The table lists formation energy and mean nearest-neighbour distance for 8 crystals of space group Pnma that contain germanium. All values were calculated at the r2SCAN level with VASP 6.6.1.

| crystal | formation energy (eV/atom) | mean nearest-neighbour distance (Å) |
|---|---|---|
| ZnGeO3 | −1.7117 | 1.917 |
| TiNiGe | −0.7134 | 2.437 |
| TiGe | −0.6356 | 2.571 |
| LaGe | −0.9386 | 2.932 |
| NiGe | −0.2780 | 2.325 |
| Cu2Ge | 0.1070 | 2.563 |
| CoGe | −0.0839 | 2.324 |
| Ca2Ge | −0.7179 | 3.032 |

The formation energy ranges from −1.7117 eV/atom for ZnGeO3 to 0.1070 eV/atom for Cu2Ge. In these crystals, formation energy and mean nearest-neighbour distance do not appear to be related in any clear way. TiNiGe and Ca2Ge have nearly the same formation energy, −0.7134 eV/atom and −0.7179 eV/atom. Their mean nearest-neighbour distance differs clearly: 2.437 Å against 3.032 Å.